### Band gap and formation energy across crystals of space group Pmm2 that contain sulfur

Tabulated are calculated band gap and formation energy (PBE, Quantum ESPRESSO 7.5) for 7 crystals of space group Pmm2 that contain sulfur. Unlike the other columns, the mean atomic mass is fixed by the formula alone.

```
crystal       band gap (eV)  formation energy (eV/atom)  mean atomic mass (u)
ZrWS2                 0.000                     -0.7485                    85
Sn2SeS                0.000                     -0.4144                    87
ZrMoS2                0.000                     -0.9627                    63
GePb3Te2SeS           0.556                     -0.3706                   133
Cd2Hg2Te2SeS          0.000                     -0.3225                   124
ZrCrS2                0.000                     -0.9927                    52
CdPbSeS               0.000                     -0.4730                   108
```

Where the formation energy is higher, the mean atomic mass is usually higher too. One departure: Sn2SeS exceeds CdPbSeS in formation energy (-0.4144 eV/atom against -0.4730 eV/atom), while its mean atomic mass of 87 u is lower than the 108 u of CdPbSeS. Cd2Hg2Te2SeS has the highest formation energy (-0.3225 eV/atom), ZrCrS2 the lowest (-0.9927 eV/atom). A mean formation energy of -0.3951 eV/atom holds for the 4 crystals that contain selenium, compared with -0.9013 eV/atom for the others.